## Results for point defects in crystals that contain oxygen: distance to the site's neighbours, substitution energy and change in volume per atom

The table below lists the distance to the site's neighbours, substitution energy and change in volume per atom of 16 point defects in crystals that contain oxygen, all of which were calculated with SevenNet-l3i5+D3(BJ) in SevenNet 0.13.0.

| crystal | crystal structure | defect | mean distance to neighbours (Å) | substitution energy (eV) | change in volume (%) |
|---|---|---|---|---|---|
| BaSr2Hf3O9 | P4/mmm | P-doped, cell of 30 atoms | 2.428 | 6.891 | 4.371 |
| Sr2ZrHfO6 | I4/m | H-doped, cell of 30 atoms | 2.100 | 5.307 | 0.244 |
| NaNbO3 | R3c | N-doped, cell of 30 atoms | 1.941 | 4.895 | 0.822 |
| BaTiO3 | R3m | N-doped, cell of 35 atoms | 1.927 | 4.878 | 0.085 |
| MgZnGe2O6 | R3 | N-doped, cell of 40 atoms | 1.957 | 4.669 | 0.662 |
| AlClO | Pmmn | N-doped, cell of 24 atoms | 1.867 | 4.633 | 2.194 |
| GaInO3 | R32 | N-doped, cell of 40 atoms | 1.993 | 4.416 | 0.619 |
| MgZnO2 | Pmmn | N-doped, −2% biaxial strain in the (010) plane, cell of 32 atoms | 2.070 | 4.068 | -0.049 |
| BaAl2Si2O8 | P-3 | Ge-doped, cell of 39 atoms | 1.751 | 3.671 | 1.144 |
| HgO | Pnma | N-doped, cell of 32 atoms | 2.073 | 3.015 | -1.472 |
| Y2O3 | Ia-3 | Ti-doped, cell of 40 atoms | 2.068 | 2.140 | -2.091 |
| ScTaSiGeO8 | I-4m2 | Nb-doped, cell of 48 atoms | 2.147 | 1.211 | 0.162 |
| LiTaO3 | R3c | Hf-doped, cell of 40 atoms | 2.121 | 1.052 | 2.628 |
| SnSiO4 | Cmmm | F-doped, cell of 24 atoms | 2.206 | -0.193 | 5.600 |
| ZrHfGe2O8 | I-4m2 | Al-doped, cell of 36 atoms | 1.761 | -1.361 | -0.102 |
| ZrGe3O8 | Immm | Hf-doped, cell of 24 atoms | 2.058 | -5.415 | 3.497 |

The change in volume per atom and the distance to the site's neighbours do not appear to be connected in any clear way for these crystals. Of all the entries, P-doped BaSr2Hf3O9 shows the largest distance to the site's neighbours, namely 2.428 Å, and Ge-doped BaAl2Si2O8 the smallest, namely 1.751 Å. All defects considered here are neutral, with energies given for atoms exchanged with the pure elements.